## Band gaps computed for a set of crystals of space group Pm that contain selenium

The band gaps of 8 crystals of space group Pm that contain selenium were computed at the r2SCAN+rVV10 level with VASP. The table below collects the results. The geometries had been relaxed with a different method, PBEsol, prior to these calculations. Unlike the other columns, the mean atomic mass was obtained from the formula alone.

```
crystal      band gap (eV)  mean atomic mass (u)
GeSnSe2                0.0                  87.3
In2Ag2Te3Se            0.0                 113.4
Hg4TeSe2S              0.0                 140.0
Hg4Te2SeS              0.0                 146.1
Cd4Te3Se               0.9                 113.9
Zn4TeSe2S              1.2                  72.4
Mg4TeSe2S              2.5                  51.9
Pb2SeSO6               3.4                  62.1
```

The 5 crystals that contain sulfur had a mean band gap of 1.4 eV, the others one of 0.3 eV. Mean atomic mass and band gap tended to move in opposite directions: where the mean atomic mass was higher, the band gap was mostly smaller. One exception was Cd4Te3Se: its mean atomic mass was higher than that of GeSnSe2 (113.9 u against 87.3 u), yet its band gap was larger (0.9 eV against 0.0 eV).